### Results for vanadium-doped crystals: change in volume per atom and substitution energy

The following table summarises the change in volume per atom and substitution energy obtained so far for 10 vanadium-doped crystals. Every value comes from a calculation with HSE06, run in the unnamed plane-wave code.

```
crystal   crystal structure                     defect  change in volume (%)  substitution energy (eV)
CaTa4O11             P6_322  V-doped, cell of 32 atoms                  −1.1                      2.86
ZrB2                 P6/mmm  V-doped, cell of 24 atoms                  −2.8                      1.85
Nb2O5                  C2/c  V-doped, cell of 28 atoms                  −1.5                      1.81
Al5Mo                P6_322  V-doped, cell of 36 atoms                  −0.2                      0.52
TiCr2           cubic Laves  V-doped, cell of 24 atoms                  −0.9                      0.25
AuSn              NiAs type  V-doped, cell of 32 atoms                  −0.7                      0.22
TiSi2                  Fddd  V-doped, cell of 36 atoms                  −1.0                      0.21
Mo3Te4                  R-3  V-doped, cell of 28 atoms                  −0.7                     −0.07
Ru                      hcp  V-doped, cell of 36 atoms                   0.0                     −0.79
Pd                      fcc  V-doped, cell of 27 atoms                  −0.7                     −2.30
```

Looking across the table, the change in volume per atom and the substitution energy mostly move in opposite directions, so that a larger change in volume per atom usually comes with a lower substitution energy. Against this trend, V-doped Al5Mo combines a larger change in volume per atom than V-doped TiSi2 (−0.2 % versus −1.0 %) with a substitution energy that is higher (0.52 eV versus 0.21 eV). The defects are neutral, and their energies refer to atoms exchanged with the pure elements.